The density and mean nearest-neighbour distance in the following table were computed in UPET 0.3.1 with PET-OMAD-S+D3(BJ), for 16 crystals that contain potassium. Unlike the other columns, the mean atomic mass was not calculated but taken from the formula.

```json
[
  {"crystal": "K2Se", "structure": "antifluorite", "mean atomic mass (u)": 52.4, "density (g/cm³)": 2.52, "mean nearest-neighbour distance (Å)": 3.228},
  {"crystal": "K4I2BrCl", "structure": "P2_1/m", "mean atomic mass (u)": 65.7, "density (g/cm³)": 3.11, "mean nearest-neighbour distance (Å)": 3.204},
  {"crystal": "K2PdC2", "structure": "P-3m1", "mean atomic mass (u)": 41.7, "density (g/cm³)": 3.12, "mean nearest-neighbour distance (Å)": 2.065},
  {"crystal": "K2IBr", "structure": "C2/m", "mean atomic mass (u)": 71.2, "density (g/cm³)": 3.27, "mean nearest-neighbour distance (Å)": 3.264},
  {"crystal": "KYCd2Cl8", "structure": "Cm", "mean atomic mass (u)": 53.0, "density (g/cm³)": 3.41, "mean nearest-neighbour distance (Å)": 2.588},
  {"crystal": "KLi4NbO5", "structure": "P-1", "mean atomic mass (u)": 21.8, "density (g/cm³)": 3.53, "mean nearest-neighbour distance (Å)": 1.952},
  {"crystal": "CsKNiF6", "structure": "F-43m", "mean atomic mass (u)": 38.3, "density (g/cm³)": 3.83, "mean nearest-neighbour distance (Å)": 2.055},
  {"crystal": "KAlAgF5", "structure": "Pmmm", "mean atomic mass (u)": 33.6, "density (g/cm³)": 3.88, "mean nearest-neighbour distance (Å)": 2.024},
  {"crystal": "KNbO3", "structure": "P4mm", "mean atomic mass (u)": 36.0, "density (g/cm³)": 4.76, "mean nearest-neighbour distance (Å)": 2.095},
  {"crystal": "CsKPtF6", "structure": "F-43m", "mean atomic mass (u)": 53.5, "density (g/cm³)": 5.11, "mean nearest-neighbour distance (Å)": 2.187},
  {"crystal": "RbKY2Cd2As4", "structure": "Cm", "mean atomic mass (u)": 82.7, "density (g/cm³)": 5.46, "mean nearest-neighbour distance (Å)": 2.815},
  {"crystal": "KLaMgWO6", "structure": "F-43m", "mean atomic mass (u)": 48.2, "density (g/cm³)": 6.59, "mean nearest-neighbour distance (Å)": 2.094},
  {"crystal": "KScHf2O6", "structure": "Amm2", "mean atomic mass (u)": 53.7, "density (g/cm³)": 6.69, "mean nearest-neighbour distance (Å)": 2.070},
  {"crystal": "KTaO3", "structure": "cubic perovskite", "mean atomic mass (u)": 53.6, "density (g/cm³)": 7.14, "mean nearest-neighbour distance (Å)": 2.146},
  {"crystal": "KSrHfBiO6", "structure": "F-43m", "mean atomic mass (u)": 61.0, "density (g/cm³)": 7.35, "mean nearest-neighbour distance (Å)": 2.210},
  {"crystal": "KHf2BiO6", "structure": "Pmm2", "mean atomic mass (u)": 70.1, "density (g/cm³)": 8.53, "mean nearest-neighbour distance (Å)": 2.124}
]
```

Crystals with a higher mean atomic mass mostly have a larger mean nearest-neighbour distance as well. KHf2BiO6 and K2Se go against this. The mean atomic mass of KHf2BiO6 is higher (70.1 u against 52.4 u), but its mean nearest-neighbour distance is smaller than that of K2Se (2.124 Å against 3.228 Å). The mean atomic mass is almost the same for K2IBr and KHf2BiO6, 71.2 u and 70.1 u, while the mean nearest-neighbour distance differs clearly, 3.264 Å against 2.124 Å. Of all the crystals here, K2IBr has the largest mean nearest-neighbour distance (3.264 Å), while KLi4NbO5 has the smallest (1.952 Å).